### Results for crystals of space group Amm2 that contain nitrogen: density, formation energy and mean nearest-neighbour distance

The table lists the density, formation energy and mean nearest-neighbour distance of 12 crystals of space group Amm2 that contain nitrogen. All values were calculated with MACE-MPA-0 in MACE.

| crystal | density (g/cm³) | formation energy (eV/atom) | mean nearest-neighbour distance (Å) |
|---|---|---|---|
| AlGa3AsN3 | 5.2 | -0.349 | 2.01 |
| ZrW2MoN2 | 12.1 | -0.410 | 2.09 |
| ScV3NiN5 | 3.6 | -0.452 | 1.82 |
| ZrVW2N2 | 11.6 | -0.556 | 2.05 |
| V3CN2 | 5.6 | -0.584 | 1.93 |
| YGa3N4 | 5.5 | -0.611 | 2.00 |
| AlGaB2N4 | 4.3 | -0.790 | 1.70 |
| Ti4Cr4CN7 | 6.0 | -1.003 | 2.03 |
| TaNb2N3 | 10.4 | -1.091 | 2.22 |
| Ta5Nb3N8 | 12.4 | -1.097 | 2.21 |
| GaAl3N4 | 3.8 | -1.187 | 1.89 |
| YScAlN3 | 4.6 | -1.382 | 2.13 |

In most pairs of crystals, the one with the higher density also has the larger mean nearest-neighbour distance. V3CN2 is an exception. Its density is higher than that of YScAlN3, 5.6 g/cm³ against 4.6 g/cm³. Yet its mean nearest-neighbour distance is smaller, 1.93 Å against 2.13 Å. Averaged over the 4 crystals that contain aluminium, the density is 4.5 g/cm³. Averaged over the others, it is 8.4 g/cm³. In density, Ta5Nb3N8 leads the table with 12.4 g/cm³. ScV3NiN5 comes last with 3.6 g/cm³.